Calculated longitudinal speed of sound, Debye temperature and bulk modulus of crystals of space group Pm that contain nitrogen

The table below lists the longitudinal speed of sound, Debye temperature and bulk modulus of 8 crystals of space group Pm that contain nitrogen, calculated with MACE-MPA-0 in MACE.

```
crystal,longitudinal speed of sound (km/s),elastic Debye temperature (K),bulk modulus (GPa)
TiAl3N4,8.9,730.6,165.63
Ti2V2CN,8.4,639.2,236.14
Ti2Nb2CN,7.2,526.9,216.13
HfSi3Ge2N8,7.0,488.7,171.98
Ta3Nb3CN5,6.4,440.0,316.22
Ti2Ta2CN,5.7,420.7,214.20
Al2InP2N,6.2,404.0,92.21
Ta3Nb3C5N,5.9,401.7,258.16
```

There is no evident relation in this table between the bulk modulus of a crystal and its Debye temperature. The mean bulk modulus is 248.17 GPa for the 5 crystals that contain carbon and 143.27 GPa for those that do not.